Films with (11-20) faces, with calculated minimum direct gap, electron affinity and ionisation energy

The following 16 films with (11-20) faces were calculated with PBE in SIESTA 5.4.2, and the table reports their minimum direct gap, electron affinity and ionisation energy. All calculations start from structures relaxed with LDA.

```
crystal	crystal structure	film	minimum direct gap (eV)	electron affinity (eV)	ionisation energy (eV)
Li3Sb(11-20)	P6_3/mmc	4.6 Å	0.9	2.343	3.21
NaNbSeS(11-20)	P-6m2	8.5 Å	0.3	3.251	3.41
GeSn(11-20)	R-3m	8.5 Å, H-capped	0.7	3.686	4.38
Si2Ge5C(11-20)	P3m1	7.5 Å	0.3	4.305	4.46
Ge2SnTe2Se(11-20)	P3m1	8.3 Å	0.7	3.876	4.51
Ga3As2N(11-20)	P3m1	5.6 Å	0.7	4.249	4.88
Ga2AsP(11-20)	R3m	9.7 Å	1.2	4.131	4.96
Si3Ge(11-20)	P3m1	5.8 Å, H-capped	2.5	2.892	5.13
Zr2HfS6(11-20)	P-3m1	7.0 Å	0.9	4.559	5.29
ScInCdO4(11-20)	R3m	6.8 Å	1.8	3.607	5.35
ScZnAlO4(11-20)	R3m	4.8 Å	3.2	2.386	5.50
Zr2SN2(11-20)	P6_3/mmc	7.1 Å	1.7	3.861	5.52
MgCdTe2(11-20)	P3m1	9.1 Å	2.4	3.210	5.61
InGaZnO4(11-20)	R3m	8.2 Å	1.8	4.325	5.95
ZnCdSe2(11-20)	P3m1	4.1 Å	2.8	3.163	6.00
ScAlO3(11-20)	R3c	5.0 Å	4.1	2.344	6.40
```

There is a general tendency for the ionisation energy to increase along with the minimum direct gap, with some departures from it. The trend does not hold for Si3Ge(11-20) and Zr2SN2(11-20). Although the minimum direct gap of Si3Ge(11-20) is larger (2.5 eV compared with 1.7 eV), its ionisation energy of 5.13 eV is lower than the 5.52 eV of Zr2SN2(11-20).